For 9 films that contain carbon, we calculated the density of states near the Fermi level, mean nearest-neighbour distance and surface energy with r2SCAN as implemented in the unnamed code.

| crystal | crystal structure | film | DOS within 0.2 eV of the Fermi level (states/eV per atom) | mean nearest-neighbour distance (Å) | surface energy (J/m²) |
|---|---|---|---|---|---|
| YTaC2(11-20) | R-3m | 9.7 Å | 0.16 | 2.1699 | 2.43 |
| TaNbC(11-20) | P3m1 | 7.8 Å | 0.55 | 2.1177 | 3.44 |
| NbWCN(11-20) | P3m1 | 7.3 Å | 0.52 | 2.1095 | 3.48 |
| Re2C(10-10) | P6_3/mmc | 7.4 Å | 0.54 | 2.0905 | 3.82 |
| Nb4CN(010) | P2_1/m | 4.7 Å | 0.65 | 2.0726 | 2.91 |
| VMoC(100) | I-4m2 | 4.2 Å | 0.67 | 2.0641 | 2.13 |
| TiW2CN2(11-20) | P-6m2 | 5.7 Å | 0.64 | 2.0564 | 3.49 |
| Si4C(010) | C2/m | 5.2 Å | 0.29 | 1.9543 | 1.34 |
| ZrCoBC(100) | P4/nmm | 8.4 Å | 0.46 | 1.8230 | 3.03 |

The data give no clear sign that the surface energy depends on the mean nearest-neighbour distance. A similar mean nearest-neighbour distance does not guarantee a similar surface energy. VMoC(100) and TiW2CN2(11-20) have a mean nearest-neighbour distance of 2.0641 Å and 2.0564 Å but a surface energy of 2.13 J/m² and 3.49 J/m².